Summary of minimum direct gap and ionisation energy across films that contain nitrogen

Calculated minimum direct gap and ionisation energy for 18 films that contain nitrogen are tabulated here. Method: HSE06@PBE, program: GPAW 26.7.0. Relaxation was done separately, with PBEsol, ahead of these calculations.

| crystal | crystal structure | film | minimum direct gap (eV) | ionisation energy (eV) |
|---|---|---|---|---|
| BN(11-20) | wurtzite | 6.4 Å | 5.517 | 7.4 |
| Si2CN4(100) | Aea2 | 8.3 Å | 5.127 | 7.4 |
| Sr2CN2Cl2(010) | C2/m | 8.5 Å | 4.340 | 5.6 |
| AlBN2(11-20) | R3m | 8.5 Å | 3.838 | 5.9 |
| Al2GaN3(11-20) | P3m1 | 9.4 Å | 3.519 | 6.6 |
| NbNO(100) | I4_1md | 3.9 Å | 3.367 | 7.5 |
| GaN(110) | zinc blende | 20.7 Å | 2.817 | 6.6 |
| Ta3N5(001) | Cmcm | 15.4 Å | 2.583 | 5.4 |
| ZnSiN2(11-20) | R3m | 9.2 Å | 2.573 | 6.4 |
| ZrNF(001) | P2_1/c | 10.6 Å | 2.453 | 3.7 |
| AlGaInN3(11-20) | P3m1 | 8.1 Å | 2.092 | 6.1 |
| LiMgN(101) | P4_2/mmc | 5.8 Å | 2.089 | 4.1 |
| B2PN(11-20) | R3m | 8.7 Å | 1.869 | 5.2 |
| Ca3BN3(110) | P4/mmm | 5.0 Å | 1.855 | 3.6 |
| GaInN2(11-20) | P3m1 | 6.7 Å | 1.815 | 6.2 |
| YN(001) | rock salt | 4.9 Å | 1.781 | 3.6 |
| MgGeN2(11-20) | R-3m | 8.9 Å | 1.773 | 5.2 |
| Ca2BrN(11-20) | R-3m | 5.5 Å | 1.573 | 3.5 |

In most cases a higher ionisation energy comes with a larger minimum direct gap. Not every pair follows this. For GaInN2(11-20) the ionisation energy is 6.2 eV, for ZrNF(001) it is 3.7 eV, yet the minimum direct gap of GaInN2(11-20), at 1.815 eV, is smaller than the 2.453 eV of ZrNF(001). A further exception: GaN(110) has the higher ionisation energy (6.6 eV against 5.6 eV), yet its minimum direct gap is smaller than that of Sr2CN2Cl2(010) (2.817 eV against 4.340 eV).